**Calculated longitudinal speed of sound and Debye temperature in crystals of two elements**

The table lists longitudinal speed of sound and Debye temperature for 14 crystals of two elements. All values were calculated with LDA in VASP 6.6.1.

```
crystal             longitudinal speed of sound (km/s)  elastic Debye temperature (K)
HgTe (zinc blende)                               2.868                            140
AgCl (rock salt)                                 3.627                            151
KCl (CsCl type)                                  4.437                            286
Cu2O (Pn-3m)                                     4.845                            124
InN (wurtzite)                                   5.569                            378
ZnO (zinc blende)                                6.090                            399
TiAs (rock salt)                                 6.124                            445
Si3Sn (R-3m)                                     6.134                            411
FeCo3 (Cu3Au type)                               6.315                            610
MgS (zinc blende)                                6.393                            355
AlNi (CsCl type)                                 6.889                            539
TiSi (Cmmm)                                      7.188                            519
MnFe (P4/mmm)                                    7.801                            663
GeO2 (rutile)                                    8.470                            740
```

Of the crystals in the table, GeO2 has the highest Debye temperature, at 740 K. The lowest Debye temperature belongs to Cu2O, at 124 K. A higher longitudinal speed of sound mostly goes with a higher Debye temperature. This is a tendency, not a strict rule. The tendency fails for MgS and TiAs. The longitudinal speed of sound is 6.393 km/s for MgS and 6.124 km/s for TiAs. The Debye temperature is 355 K for MgS and 445 K for TiAs, so that of MgS is lower. The crystals FeCo3 and MgS have nearly the same longitudinal speed of sound, 6.315 km/s and 6.393 km/s. Their Debye temperature differs clearly, with 610 K for FeCo3 and 355 K for MgS.